### Crystals that contain europium: volume per atom, formation energy and net spin moment per atom

The table lists the volume per atom, formation energy and net spin moment per atom of 15 crystals that contain europium. All values were calculated with PBE+U in VASP.

```
crystal,structure,volume per atom (Å³),formation energy (eV/atom),net moment per atom (μB)
EuAl4Fe4Pt4,I4/mmm,15.80,-0.512,0.21
Eu2SiS4,P2_1/m,24.56,-1.837,2.00
Sr2EuIn7,Cmcm,30.16,-0.402,0.00
EuMn2SiC,Cmcm,14.68,-0.165,0.76
Sr3EuTi4O12,P4/mmm,12.26,-3.550,0.35
EuRu4P2,P4_2/mnm,15.49,-0.529,0.96
Eu3NiAgPd,P2_1/m,26.94,-0.313,3.57
Eu2Mg16Pt7,Cmmm,21.29,-0.619,0.57
EuGa10Ru2,Cmcm,17.30,-0.309,0.00
EuIr3Ge7,R-3c,17.66,-0.410,0.00
Sr3EuTa2O9,P-3m1,15.66,-3.361,0.47
Eu3Al3Ga2,P6_3/mmc,24.76,-0.406,0.00
Eu6BrCl3O4,Pmn2_1,26.16,-2.857,3.00
K2EuSb5,Cmc2_1,36.43,-0.420,0.00
Eu2InCo2,P4/mbm,23.22,0.057,2.39
```

In this table, the formation energy does not follow the net spin moment per atom in any clear way.